Density of states near the Fermi level and Fermi velocity across crystals of two elements, computed values

For 6 crystals of two elements we computed the density of states near the Fermi level and Fermi velocity with RPBE+D3 in GPAW, and the results are collected in the table. We did not relax the structures with the same method. They had been relaxed with PBE before these calculations. The mean atomic mass in the table is not a result of the calculations but follows directly from the formula.

```
crystal   structure  mean atomic mass (u)  DOS within 0.2 eV of the Fermi level (states/eV per atom)  mean Fermi velocity (×10⁵ m/s)
Al3Ag    Cu3Au type                    47                                                       0.35                            13.0
GaSb          I-4m2                    96                                                       0.40                            12.0
InHg           R-3m                   158                                                       0.44                            11.9
AlCu           R-3m                    45                                                       0.33                             9.3
AlCu         P4/mmm                    45                                                       0.35                             9.2
AgSn2        P6/mmm                   115                                                       0.42                             9.1
```

Taken side by side, the Fermi velocity and the density of states near the Fermi level of these crystals scatter without a clear pattern. In the Fermi velocity column the two ends are Al3Ag and AgSn2: Al3Ag has the highest Fermi velocity with 13.0 ×10⁵ m/s, and AgSn2 the lowest Fermi velocity with 9.1 ×10⁵ m/s.